The table lists the change in volume per atom and distance to the site's neighbours of 10 point defects in crystals that contain indium. All values were calculated with rev-vdW-DF2 in VASP.

```
crystal      crystal structure                      defect  change in volume (%)  mean distance to neighbours (Å)
Ga3InSe3S                 P3m1  Si-doped, cell of 32 atoms                  0.33                             2.33
In4Se3S                   P3m1                    8.33% Br                  0.61                             2.89
InSe                     P-6m2  Cl-doped, cell of 32 atoms                  0.37                             2.76
InGe2BiSe5                P3m1                      25% Sb                  0.99                             2.80
In2TeSe                 P6_3mc  Cd-doped, cell of 32 atoms                 -1.03                             2.72
In2SeS                   P-6m2                       25% P                 -1.24                             2.53
GaInSeS                    R3m  Cl-doped, cell of 32 atoms                  0.58                             2.72
Ga2In2Te3S                P3m1                      25% Mg                 -1.43                             2.57
GaIn3Se2S2                  Pm                      25% Br                  1.30                             2.87
Ga3In5Se5S3                 Cm                      10% Cd                 -0.88                             2.61
```

The change in volume per atom generally increases with the distance to the site's neighbours. This holds for most, though not necessarily all, of the crystals. The trend does not hold for Cd-doped In2TeSe and Si-doped Ga3InSe3S. Cd-doped In2TeSe has a larger distance to the site's neighbours than Si-doped Ga3InSe3S (2.72 Å and 2.33 Å). Its change in volume per atom of -1.03 % is still smaller than the 0.33 % of Si-doped Ga3InSe3S. Of all crystals listed, GaIn3Se2S2 with 25% Br has the largest change in volume per atom (1.30 %). Ga2In2Te3S with 25% Mg has the smallest change in volume per atom (-1.43 %).